Computed values of band gap and formation energy for crystals of space group Cm that contain sulfur

For 11 crystals of space group Cm that contain sulfur, the band gap and formation energy given below were calculated with PBEsol, using GPAW. The mean atomic mass is not a result of the calculations. It follows from the chemical formula.

| crystal | mean atomic mass (u) | band gap (eV) | formation energy (eV/atom) |
|---|---|---|---|
| Cd5HgTe5S | 119.39 | 0.292 | −0.365 |
| HfPtTe2S2 | 115.48 | 0.000 | −0.745 |
| Sn3TeSeS | 99.13 | 0.000 | −0.385 |
| Hf2Pt2SeS7 | 87.54 | 0.453 | −0.905 |
| Cs6ZnSnS6 | 83.85 | 1.939 | −1.084 |
| Mg3Hg3Se2S4 | 80.07 | 0.434 | −0.725 |
| LiLu4CuAg2S8 | 77.66 | 1.684 | −1.460 |
| Na3Y3Se5S | 63.55 | 1.770 | −1.752 |
| Zn4Be2TeSe3S2 | 59.01 | 1.372 | −0.664 |
| CaMnSeS | 51.51 | 0.504 | −1.175 |
| Nb2B2SO7 | 29.29 | 1.072 | −2.267 |

Of the crystals listed, Cd5HgTe5S has the highest formation energy (−0.365 eV/atom) and Nb2B2SO7 the lowest (−2.267 eV/atom). In general, the formation energy is higher where the mean atomic mass is higher. Contrary to this tendency, the formation energy of Cs6ZnSnS6 (−1.084 eV/atom) is lower than that of Zn4Be2TeSe3S2 (−0.664 eV/atom), even though the mean atomic mass of Cs6ZnSnS6 (83.85 u) is higher than that of Zn4Be2TeSe3S2 (59.01 u). Averaged over the 4 crystals that contain tellurium, the formation energy is −0.540 eV/atom. Over the other crystals it is −1.338 eV/atom. The band gaps given here were calculated with PBEsol, which tends to yield values smaller than those measured.